Computed values of surface energy and mean nearest-neighbour distance for films that contain silver

For 7 films that contain silver, the surface energy and mean nearest-neighbour distance were computed at the MACE-MPA-0 level with MACE 0.3.16. The results are collected in the table.

```
crystal	crystal structure	film	surface energy (J/m²)	mean nearest-neighbour distance (Å)
CaYAgGe(100)	C2/m	11.0 Å	0.59	2.8895
Al4Ag3(100)	C2/m	11.4 Å	0.83	2.7328
Li2AgBr3(010)	C2/m	18.0 Å	0.21	2.7037
AlAg(10-11)	R-3m	5.1 Å	0.75	2.6574
Cu2Ag3(101)	P4/nmm	5.6 Å	0.93	2.6538
AgSe(110)	zinc blende	19.0 Å	0.17	2.5822
CoAg(11-20)	WC type	6.8 Å	0.86	2.4834
```

Of all entries, the mean nearest-neighbour distance is largest for CaYAgGe(100) (2.8895 Å) and smallest for CoAg(11-20) (2.4834 Å). No systematic connection is found between the surface energy and the mean nearest-neighbour distance of the crystals listed.